# Crystals that contain hydrogen compared by volume per atom and density

Values for volume per atom and density of 8 crystals that contain hydrogen come from CHGNet 0.3.0 calculations run in the chgnet package. The mean atomic mass needs no calculation, just the formula.

```
crystal  structure  volume per atom (Å³)  density (g/cm³)  mean atomic mass (u)
ZrCoH3        Cmcm                 8.028              6.3                    31
Ti4H5        P-42m                 9.074              4.0                    22
NaHO          Cmcm                11.282              2.0                    13
CaH2          Pnma                11.832              2.0                    14
TbH2      fluorite                11.956              7.5                    54
NaH      rock salt                14.050              1.4                    12
SrH2          Pnma                14.749              3.4                    30
Rb3NaH4       Pmmm                23.514              2.5                    35
```

A higher mean atomic mass usually goes with a higher density. Rb3NaH4 breaks the pattern relative to Ti4H5, with a higher mean atomic mass (35 u vs 22 u) but a lower density (2.5 g/cm³ vs 4.0 g/cm³).

Rb3NaH4 has heavier atoms than Ti4H5 but is still less dense. Its atoms take up more room, 23.514 Å³ against 9.074 Å³, and with density being mean atomic mass over volume per atom, that settles it. TbH2 has the highest density (7.5 g/cm³), NaH the lowest (1.4 g/cm³).